Using Elk 10.4.9 with PBE, we calculated the band gaps for 10 crystals that contain phosphorus. The table shows what came out. The geometries were not relaxed in this step, but earlier with PBEsol. Unlike the other columns, the mean atomic mass is not calculated here but taken from the formula.

\begin{tabular}{lrr}
\hline
crystal & band gap (eV) & mean atomic mass (u) \\
\hline
MoP (WC type) & 0.0 & 63.5 \\
In4Sb2AsP (P-42m) & 0.0 & 101.1 \\
AlGaSbP (P3m1) & 0.0 & 62.4 \\
GaInAsP (P3m1) & 0.0 & 72.6 \\
Ir2P (antifluorite) & 0.0 & 138.5 \\
Al2In2SbAsP2 (Pmm2) & 0.4 & 67.8 \\
AlBP2 (R3m) & 0.5 & 24.9 \\
AlBPN (I2\_12\_12\_1) & 0.6 & 20.7 \\
GaInP2 (P3m1) & 0.7 & 61.6 \\
Al2Ga3InP6 (P3m1) & 1.1 & 47.0 \\
\hline
\end{tabular}

The mean atomic mass and the band gap mostly move in opposite directions here. Al2In2SbAsP2 and AlGaSbP go against this. Although Al2In2SbAsP2 has the higher mean atomic mass of the two, 67.8 u against 62.4 u, its band gap is larger, 0.4 eV against 0.0 eV.